The table covers 9 crystals that contain tin. Their density and mean nearest-neighbour distance were obtained from calculations with r2SCAN in VASP. The mean atomic mass is not a result of the calculations. It follows from the formula. Whether every crystal here can be synthesised is not established by the calculations, and some are purely hypothetical.

| crystal | structure | density (g/cm³) | mean atomic mass (u) | mean nearest-neighbour distance (Å) |
|---|---|---|---|---|
| SnCN2 | R-3m | 4.06 | 39.68 | 1.5681 |
| Si6GeSn2PbC6 | Pm | 5.26 | 47.36 | 1.9777 |
| SrCaTiSnO6 | Pmmm | 5.19 | 39.03 | 2.1239 |
| CdAu2SnS4 | I-42m | 6.48 | 94.16 | 2.4736 |
| Sn9C | I-4 | 5.91 | 108.04 | 2.5267 |
| CoAuSn2 | P3m1 | 10.54 | 123.33 | 2.5966 |
| Cu3Au2PdSn6 | R3 | 9.54 | 116.94 | 2.6378 |
| NaScSn | half-Heusler | 4.04 | 62.22 | 2.9202 |
| Cd2AgSn | F-43m | 8.41 | 112.85 | 3.0700 |

Where the mean nearest-neighbour distance is larger, the mean atomic mass is usually higher too. NaScSn and Sn9C do not follow this: NaScSn has the larger mean nearest-neighbour distance (2.9202 Å against 2.5267 Å), but its mean atomic mass is lower (62.22 u against 108.04 u).

Likewise, Cd2AgSn has a larger mean nearest-neighbour distance than CoAuSn2 (3.0700 Å vs. 2.5966 Å) but the lower mean atomic mass of the two (112.85 u vs. 123.33 u). Of all entries, the mean nearest-neighbour distance is largest for Cd2AgSn, at 3.0700 Å, and smallest for SnCN2, at 1.5681 Å.